For 7 crystals of space group P6_3/m, the density, lattice parameter c and volume per atom were calculated with r2SCAN+SOC. The calculations were performed with the unnamed code, and the results are collected in the table. The column for the mean atomic mass contains no calculated results, since this quantity is determined by the formula.

```
crystal  mean atomic mass (u)  density (g/cm³)  c (Å)  volume per atom (Å³)
Nb3S4                    58.1             4.95  3.381                19.514
Nb3Te4                  112.7             7.07  3.666                26.482
Si3Sb4                   81.6             4.19  4.334                32.379
Si3N4                    20.0             3.20  2.906                10.398
Nb3Se4                   84.9             6.40  3.473                22.038
Si3P4                    29.7             2.30  3.642                21.495
Si3As4                   54.8             3.68  3.860                24.781
```

The lattice parameter c ranges from 2.906 Å for Si3N4 to 4.334 Å for Si3Sb4. Where the volume per atom is larger, the lattice parameter c is mostly larger too. Counter to this tendency, the lattice parameter c of Nb3Te4 (3.666 Å) is smaller than that of Si3As4 (3.860 Å), even though the volume per atom of Nb3Te4 is larger (26.482 Å³ vs 24.781 Å³).